What follows is a table of 10 films with (100) faces that contain phosphorus with their ionisation energy, band gap and electron affinity, each value calculated with HSE06@PBE in GPAW. The geometries come from an earlier relaxation with PBE, not from these calculations.

```
crystal           crystal structure                    film  ionisation energy (eV)  band gap (eV)  electron affinity (eV)
In5AsP4(100)                   Imm2                   4.2 Å                     5.7          2.370                   3.375
GaPSe4(100)                     I-4                   6.0 Å                     6.4          2.484                   3.903
Al5P4N(100)                    Imm2                   3.7 Å                     6.4          2.914                   3.516
Sr2ZnCdP2F2(100)                  –  8 Å, Cd at the surface                     4.0          1.091                   2.909
Al2InAs2P(100)                 Imm2                   4.1 Å                     6.0          2.580                   3.389
LiBeP(100)                   P4/nmm                   9.0 Å                     4.8          2.025                   2.792
In3AsP2(100)                  I-4m2                   4.3 Å                     5.6          2.303                   3.318
GaAlP2(100)                   P-4m2                  13.6 Å                     6.0          1.774                   4.192
AlGa2P3(100)                   Imm2                  11.7 Å                     5.9          1.953                   3.975
Al3AsP2(100)                 Pmn2_1                   7.9 Å                     6.1          2.092                   4.005
```

The electron affinity follows the ionisation energy fairly well, in the sense that crystals whose ionisation energy is higher mostly have a larger electron affinity too. GaPSe4(100) and GaAlP2(100) go against the trend. With an ionisation energy of 6.4 eV, GaPSe4(100) lies above GaAlP2(100) at 6.0 eV, while its electron affinity is smaller, at 3.903 eV against 4.192 eV. Al5P4N(100) is likewise out of line when set next to AlGa2P3(100). It has the higher ionisation energy of the two (6.4 eV, against 5.9 eV for AlGa2P3(100)), while its electron affinity of 3.516 eV is smaller than the 3.975 eV found for AlGa2P3(100). Among the crystals that contain gallium, of which there are 3, the mean electron affinity comes to 4.023 eV. The other crystals have a mean of 3.329 eV. The electron affinity ranges from 2.792 eV for LiBeP(100) up to 4.192 eV for GaAlP2(100).